Below you will find 8 crystals of space group Pmn2_1. Their lattice parameter c, lattice parameter b and density of states near the Fermi level were calculated with optB88-vdW, and SIESTA was the program used. The column with the mean atomic mass is worked out from the formula and is not an output of the calculations.

| crystal | c (Å) | b (Å) | DOS within 0.2 eV of the Fermi level (states/eV per atom) | mean atomic mass (u) |
|---|---|---|---|---|
| TiVNiGe | 5.15 | 5.09 | 1.08 | 57.5 |
| TiNiSiGe | 5.14 | 5.78 | 0.43 | 51.8 |
| TiNiGePb | 5.38 | 6.72 | 0.41 | 96.6 |
| CoNiSi2 | 5.81 | 5.23 | 0.35 | 43.4 |
| NiPdSi2 | 5.98 | 5.50 | 0.31 | 55.3 |
| NiPtSi2 | 5.89 | 5.47 | 0.30 | 77.5 |
| Ni2SiGe | 5.77 | 5.38 | 0.29 | 54.5 |
| NiIrSi2 | 5.96 | 5.31 | 0.20 | 76.8 |

Next, compare density of states near the Fermi level and lattice parameter c. In this table, a higher density of states near the Fermi level usually goes along with a smaller lattice parameter c. Exceptions do occur, such as NiPdSi2 compared with Ni2SiGe. With 0.31 states/eV per atom against 0.29 states/eV per atom, NiPdSi2 has the higher density of states near the Fermi level, but its lattice parameter c (5.98 Å) is larger than that of Ni2SiGe (5.77 Å). A quick scan shows that the density of states near the Fermi level ranges from 0.20 states/eV per atom for NiIrSi2 up to 1.08 states/eV per atom for TiVNiGe.